Calculations with r2SCAN in VASP provided the band gap, volume per atom and density of 6 crystals that contain magnesium, which are summarized in the table below. The mean atomic mass listed in the table is not a calculated result. It follows directly from the chemical formula.

```
crystal    structure  band gap (eV)  mean atomic mass (u)  volume per atom (Å³)  density (g/cm³)
Ca3Mg5C16       Fmmm            2.3                  18.1                  14.5            2.067
Mg3Sc       P6_3/mmc            0.0                  29.5                  25.7            1.907
MgCd2O3         P3m1            0.7                  49.5                  14.9            5.535
MgTe             R3m            3.1                  76.0                  33.7            3.739
Mg2Pt         P6_222            0.0                  81.2                  18.7            7.219
MgAlIr2      Heusler            0.0                 108.9                  13.9           13.014
```

The density ranges from 1.907 g/cm³ for Mg3Sc to 13.014 g/cm³ for MgAlIr2. The mean atomic mass and the density tend to rise together: a higher mean atomic mass usually comes with a higher density. An exception is found in Mg3Sc and Ca3Mg5C16. The mean atomic mass is 29.5 u for Mg3Sc and 18.1 u for Ca3Mg5C16, so Mg3Sc has the higher mean atomic mass, while its density, 1.907 g/cm³, is lower than that of Ca3Mg5C16, 2.067 g/cm³. Although the atoms of Mg3Sc are heavier than those of Ca3Mg5C16, Mg3Sc is the less dense of the two. This follows from the volume per atom, which is 25.7 Å³ for Mg3Sc and 14.5 Å³ for Ca3Mg5C16. Since density is mean atomic mass over volume per atom, the larger volume outweighs the heavier atoms.